Here you will find 11 crystals that contain nitrogen, each with its electron–phonon coupling constant, product of resistivity and mean free path and density of states near the Fermi level. None of these values are measured. They come from PBEsol calculations run in the unnamed plane-wave code.

```json
[
  {"crystal": "TaWN (P3m1)", "electron–phonon coupling λ": 1.653, "resistivity × mean free path (×10⁻¹⁶ Ω m²)": 6.3, "DOS within 0.2 eV of the Fermi level (states/eV per atom)": 0.570},
  {"crystal": "ZrTiN2 (P4/mmm)", "electron–phonon coupling λ": 0.883, "resistivity × mean free path (×10⁻¹⁶ Ω m²)": 6.3, "DOS within 0.2 eV of the Fermi level (states/eV per atom)": 0.405},
  {"crystal": "ZrTi2N3 (I4/mmm)", "electron–phonon coupling λ": 0.808, "resistivity × mean free path (×10⁻¹⁶ Ω m²)": 7.9, "DOS within 0.2 eV of the Fermi level (states/eV per atom)": 0.381},
  {"crystal": "HfTiN2 (R-3m)", "electron–phonon coupling λ": 0.689, "resistivity × mean free path (×10⁻¹⁶ Ω m²)": 7.1, "DOS within 0.2 eV of the Fermi level (states/eV per atom)": 0.387},
  {"crystal": "ZrHfN2 (R-3m)", "electron–phonon coupling λ": 0.681, "resistivity × mean free path (×10⁻¹⁶ Ω m²)": 7.3, "DOS within 0.2 eV of the Fermi level (states/eV per atom)": 0.312},
  {"crystal": "TiW2N3 (P-6m2)", "electron–phonon coupling λ": 0.599, "resistivity × mean free path (×10⁻¹⁶ Ω m²)": 12.3, "DOS within 0.2 eV of the Fermi level (states/eV per atom)": 0.363},
  {"crystal": "NbN (Cm)", "electron–phonon coupling λ": 0.523, "resistivity × mean free path (×10⁻¹⁶ Ω m²)": 22.4, "DOS within 0.2 eV of the Fermi level (states/eV per atom)": 0.393},
  {"crystal": "Ti2CN (P-6m2)", "electron–phonon coupling λ": 0.465, "resistivity × mean free path (×10⁻¹⁶ Ω m²)": 13.2, "DOS within 0.2 eV of the Fermi level (states/eV per atom)": 0.353},
  {"crystal": "Zr2CN (R-3m)", "electron–phonon coupling λ": 0.448, "resistivity × mean free path (×10⁻¹⁶ Ω m²)": 10.4, "DOS within 0.2 eV of the Fermi level (states/eV per atom)": 0.251},
  {"crystal": "TaW2CN2 (Cm)", "electron–phonon coupling λ": 0.442, "resistivity × mean free path (×10⁻¹⁶ Ω m²)": 12.4, "DOS within 0.2 eV of the Fermi level (states/eV per atom)": 0.303},
  {"crystal": "Hf3N2 (R-3m)", "electron–phonon coupling λ": 0.317, "resistivity × mean free path (×10⁻¹⁶ Ω m²)": 21.5, "DOS within 0.2 eV of the Fermi level (states/eV per atom)": 0.341}
]
```

Across the table, a larger electron–phonon coupling constant tends to go with a smaller product of resistivity and mean free path. Compare NbN with TaW2CN2. Although NbN has the larger electron–phonon coupling constant (0.523, against 0.442), its product of resistivity and mean free path of 22.4 ×10⁻¹⁶ Ω m² is larger than the 12.4 ×10⁻¹⁶ Ω m² of TaW2CN2. Of the crystals in the table, 4 contain zirconium. Their product of resistivity and mean free path averages 8.0 ×10⁻¹⁶ Ω m², while the other crystals average 13.6 ×10⁻¹⁶ Ω m².